The density and density of states near the Fermi level given here for 15 crystals of two elements are computed values. They come from MS2 calculations carried out with VASP.

| crystal | structure | density (g/cm³) | DOS within 0.2 eV of the Fermi level (states/eV per atom) |
|---|---|---|---|
| HfTi | Cmmm | 9.790 | 1.785 |
| NbMo | CsCl type | 9.391 | 0.583 |
| PdPt | R-3m | 17.052 | 1.673 |
| ScHf | Cmmm | 8.179 | 1.872 |
| NbCo | WC type | 8.671 | 1.131 |
| Cr3B4 | Immm | 6.055 | 0.556 |
| YH2 | fluorite | 4.329 | 0.219 |
| Cr3Se4 | C2/m | 5.706 | 0.262 |
| InP | rock salt | 5.901 | 0.496 |
| In3Ni2 | P-3m1 | 8.887 | 0.331 |
| Ca2N | R-3m | 2.152 | 0.297 |
| BeNi | CsCl type | 6.561 | 0.438 |
| Al2Ni | CdI2 type | 4.639 | 0.402 |
| TaMo2 | P4/mmm | 12.783 | 0.465 |
| LaH2 | fluorite | 5.241 | 0.303 |

The density of PdPt is the highest in this set, at 17.052 g/cm³. At the other end, Ca2N has a density of 2.152 g/cm³. In this table, density and density of states near the Fermi level mostly rise together. A few crystals may depart from this. TaMo2 and ScHf run against this trend. TaMo2 has the higher density (12.783 g/cm³ against 8.179 g/cm³). Yet its density of states near the Fermi level is lower, at 0.465 states/eV per atom against 1.872 states/eV per atom.